None of the values below were measured. The density, minimum direct gap and mean nearest-neighbour distance of these 10 crystals that contain germanium were calculated with PBE+D3 in CP2K. The mean atomic mass is not a result of the calculations. It follows directly from the chemical formula.

| crystal | structure | density (g/cm³) | minimum direct gap (eV) | mean atomic mass (u) | mean nearest-neighbour distance (Å) |
|---|---|---|---|---|---|
| GeCO4 | P2_1 | 3.889 | 3.705 | 25 | 1.52 |
| Si2GeSnO8 | P3 | 2.925 | 3.312 | 31 | 1.66 |
| Si3Ge3N8 | P-6 | 4.258 | 3.058 | 30 | 1.77 |
| Ge2N2O | Imm2 | 4.500 | 3.045 | 38 | 1.81 |
| Ge3N4 | P6_3/m | 5.104 | 1.886 | 39 | 1.85 |
| Ge2CO2 | I-4m2 | 5.080 | 1.384 | 38 | 1.86 |
| GeO2 | rutile | 5.899 | 1.056 | 35 | 1.91 |
| In2CdGeO6 | R3 | 6.790 | 0.977 | 51 | 2.02 |
| In2GeSnO6 | R3 | 6.452 | 1.544 | 52 | 2.03 |
| MgGeSn2N4 | C2 | 5.314 | 0.948 | 49 | 2.05 |

Where the mean nearest-neighbour distance is larger, the minimum direct gap is mostly smaller. In2GeSnO6 and GeO2 go against this tendency. In2GeSnO6 has the larger mean nearest-neighbour distance (2.03 Å against 1.91 Å), yet its minimum direct gap is larger than that of GeO2: 1.544 eV compared with 1.056 eV.